Results on density and mean nearest-neighbour distance for crystals that contain phosphorus

The table below lists the density and mean nearest-neighbour distance of 12 crystals that contain phosphorus, as calculated with PBE in VASP. The mean atomic mass is given by the composition and is therefore independent of the calculations reported here.

```
crystal,structure,density (g/cm³),mean nearest-neighbour distance (Å),mean atomic mass (u)
Al2BP3,Pm,2.5,2.16,26.3
Cu2SiP2Cl2,Fmm2,2.9,2.16,41.1
ZnP2,P2_1/c,3.5,2.26,42.4
Al6SbAs4P,R3,3.5,2.46,51.2
AlGaSbP3,Imm2,3.6,2.45,51.9
AlGa2InP4,P222,3.8,2.41,50.6
ZnGeAsP,I2_12_12_1,4.6,2.40,61.0
Ga4In4As3P5,Cm,4.7,2.47,69.9
GaIn3Sb2P2,R3m,5.0,2.65,90.0
In3As2P,P3m1,5.1,2.63,87.5
CeZnCuP2,P3m1,5.9,2.51,66.2
HfTi3P3C,R3m,6.0,2.41,53.4
```

On the whole, mean atomic mass and density move in the same direction across the table, although individual crystals depart from this. One departure from the trend concerns Ga4In4As3P5 and HfTi3P3C. With a mean atomic mass of 69.9 u, Ga4In4As3P5 lies above HfTi3P3C at 53.4 u, but its density, 4.7 g/cm³, is lower than that of HfTi3P3C, 6.0 g/cm³. Since density is the mean atomic mass divided by the volume per atom, the larger volume per atom of Ga4In4As3P5 (24.636 Å³, against 14.718 Å³ for HfTi3P3C) more than offsets its heavier atoms and makes it the less dense crystal. A further exception is found for GaIn3Sb2P2 and CeZnCuP2. The mean atomic mass of GaIn3Sb2P2 is higher (90.0 u against 66.2 u), yet its density is lower than that of CeZnCuP2 (5.0 g/cm³ against 5.9 g/cm³). The lower density of GaIn3Sb2P2 relative to CeZnCuP2, despite its heavier atoms, is explained by its volume per atom of 29.895 Å³, compared with 18.678 Å³ for CeZnCuP2. A distinction can be drawn between the 4 crystals that contain aluminium, with a mean density of 3.4 g/cm³, and the rest, with 4.7 g/cm³. The density ranges from 2.5 g/cm³ for Al2BP3 to 6.0 g/cm³ for HfTi3P3C.